In the table, 15 crystals that contain strontium are given with their mean nearest-neighbour distance and density, which were obtained from SevenNet-0+D3(BJ) calculations in SevenNet 0.13.0. Mean atomic masses are taken from the formulas and are not results of the calculations.

| crystal | mean nearest-neighbour distance (Å) | density (g/cm³) | mean atomic mass (u) |
|---|---|---|---|
| SrMgHfTiO6 (Pmm2) | 2.0053 | 5.458 | 43.43 |
| Sr2ZrTiO6 (P4/mmm) | 2.1570 | 5.130 | 41.03 |
| BaSrZrHfO6 (P4_2/mmc) | 2.2503 | 6.732 | 59.07 |
| SrTiO3 (R3m) | 2.0942 | 5.065 | 36.70 |
| NaSrHfNbO6 (F-43m) | 2.1793 | 5.939 | 47.80 |
| Sr2ZrTiO6 (Amm2) | 2.0754 | 5.031 | 41.03 |
| Sr4ZrSn3O12 (P4/m) | 2.1740 | 6.016 | 49.49 |
| SrSnN2 (P4/nmm) | 2.1813 | 5.833 | 58.59 |
| SrTi2SnO6 (P4/mmm) | 2.1192 | 5.477 | 39.81 |
| SrSnO3 (I4/mcm) | 2.1744 | 6.261 | 50.87 |
| SrIF (P4/nmm) | 2.8135 | 4.859 | 77.84 |
| Sr4ZrTi3O12 (Im-3m) | 2.1294 | 5.103 | 38.86 |
| Sr2HfTiO6 (P4/mmm) | 2.1506 | 6.354 | 49.76 |
| BaSrZrSnO6 (F-43m) | 2.2459 | 6.111 | 53.09 |
| Sr2TaGaO6 (C2/m) | 2.1030 | 6.979 | 52.19 |

- The mean nearest-neighbour distance of SrIF, 2.8135 Å, is the largest value in the table. At the other end, 2.0053 Å is obtained for SrMgHfTiO6.
- A tendency can be seen for the mean nearest-neighbour distance to be larger in crystals whose mean atomic mass is higher.
- An exception is found for SrMgHfTiO6 and Sr4ZrTi3O12: the mean atomic mass of SrMgHfTiO6 is higher (43.43 u against 38.86 u), yet its mean nearest-neighbour distance is smaller (2.0053 Å against 2.1294 Å).
- The tendency is also broken by Sr2TaGaO6 and Sr2ZrTiO6 (P4/mmm). With 52.19 u, the mean atomic mass of Sr2TaGaO6 is higher than the 41.03 u of Sr2ZrTiO6 (P4/mmm), whereas its mean nearest-neighbour distance of 2.1030 Å is smaller than the 2.1570 Å of Sr2ZrTiO6 (P4/mmm).